Table of maximum shift of a host atom, defect formation energy and maximum gap near the Fermi level for point defects in crystals that contain cadmium

For 8 point defects in crystals that contain cadmium I give here the maximum shift of a host atom, defect formation energy and maximum gap near the Fermi level. The values come from my own calculations with r2SCAN+D3(BJ), run in the unnamed plane-wave code.

```
crystal      crystal structure                                               defect  max. shift of a host atom (Å)  defect formation energy (eV)  max. gap near the Fermi level (eV)
Zn3CdHg3Te7                R3m    Hg-on-Zn antisite (site 3 of 3), cell of 42 atoms                           0.15                         0.622                                0.35
CdCl2                     R-3m                    Cl interstitial, cell of 49 atoms                           1.91                         3.786                                1.86
Zn3CdO4                   P3m1            O vacancy (site 3 of 8), cell of 47 atoms                           0.35                         4.269                                0.53
YInCdO4                    R3m                     O interstitial, cell of 29 atoms                           1.80                         0.469                                1.45
Zn7CdS8                   P3m1            S vacancy (site 8 of 8), cell of 47 atoms                           0.85                         3.801                                1.67
Zn4CdTeSe4                 R3m                    Li interstitial, cell of 31 atoms                           0.22                         0.177                                0.56
MgZnCd2S4                 P3m1  S vacancy (next to 1 Mg and 3 Zn), cell of 31 atoms                           0.75                         4.496                                1.64
ZnCdC2O6                   R-3                          O vacancy, cell of 39 atoms                           0.53                         4.619                                3.46
```

I see a general tendency for the maximum shift of a host atom to be larger in crystals whose maximum gap near the Fermi level is larger. The O vacancy in ZnCdC2O6 has a larger maximum gap near the Fermi level than the O interstitial in YInCdO4 (3.46 eV against 1.45 eV), yet its maximum shift of a host atom is smaller: 0.53 Å against 1.80 Å. Of the crystals listed, the O vacancy in ZnCdC2O6 has the largest maximum gap near the Fermi level, 3.46 eV, and the Hg-on-Zn antisite in Zn3CdHg3Te7 the smallest, 0.35 eV. All defects here are neutral. Their energies refer to atoms exchanged with the pure elements.